# Overview of the calculated maximum atomic spin moment and gap between filled and empty levels of point defects in crystals that contain cadmium

For 14 point defects in crystals that contain cadmium, the maximum atomic spin moment and gap between filled and empty levels were calculated with HSE06. The calculations were performed with the unnamed plane-wave code, and the results are collected in the table.

| crystal | crystal structure | defect | max. spin moment of an atom (μB) | gap between filled and empty levels (eV) |
|---|---|---|---|---|
| CdSiSnO5 | C2/c | Cd vacancy, cell of 47 atoms | 0.87 | 1.649 |
| ZnCdSi2P4 | I-4 | Au-doped, cell of 40 atoms | 0.17 | 0.311 |
| Mg2CdSeS2 | Cmc2_1 | Sb-doped, cell of 36 atoms | 0.35 | 1.185 |
| Cd2SnO4 | Pbam | Ag-doped, cell of 28 atoms | 0.49 | 1.709 |
| CdSe | wurtzite | Mn-doped, cell of 36 atoms | 4.57 | 1.518 |
| CdSiP2 | I-42d | Bi-doped, cell of 40 atoms | 0.21 | 0.113 |
| Cd5S4O | I-4m2 | P-doped, cell of 30 atoms | 0.44 | 0.854 |
| Ga4CdO7 | C2/c | Ga vacancy (site 2 of 2), cell of 23 atoms | 0.82 | 2.479 |
| CdS | zinc blende | Ir-doped, cell of 32 atoms | 1.71 | 1.256 |
| CdCu2GeS4 | Pmn2_1 | Br-doped, cell of 32 atoms | 0.22 | 0.691 |
| Mg2CdSe3 | Cc | 5.56% As | 0.44 | 0.967 |
| ZnCd4Te4Se | I-4m2 | Te-on-Cd antisite (next to 2 Se and 2 Te), cell of 30 atoms | 0.68 | 0.718 |
| CdGeP2 | I-42d | Ti-doped, cell of 32 atoms | 1.40 | 1.375 |
| CdCu2SiS4 | Pmn2_1 | Sb-doped, cell of 32 atoms | 0.18 | 0.598 |

The maximum atomic spin moment is largest for Mn-doped CdSe (4.57 μB) and smallest for Au-doped ZnCdSi2P4 (0.17 μB). The maximum atomic spin moments and gaps between filled and empty levels in the table are broadly correlated: crystals with a larger maximum atomic spin moment mostly show a larger gap between filled and empty levels. One deviation from the trend is found when Ir-doped CdS is compared with Ag-doped Cd2SnO4: with a larger maximum atomic spin moment (1.71 μB against 0.49 μB), Ir-doped CdS nevertheless has a gap between filled and empty levels that is smaller (1.256 eV against 1.709 eV).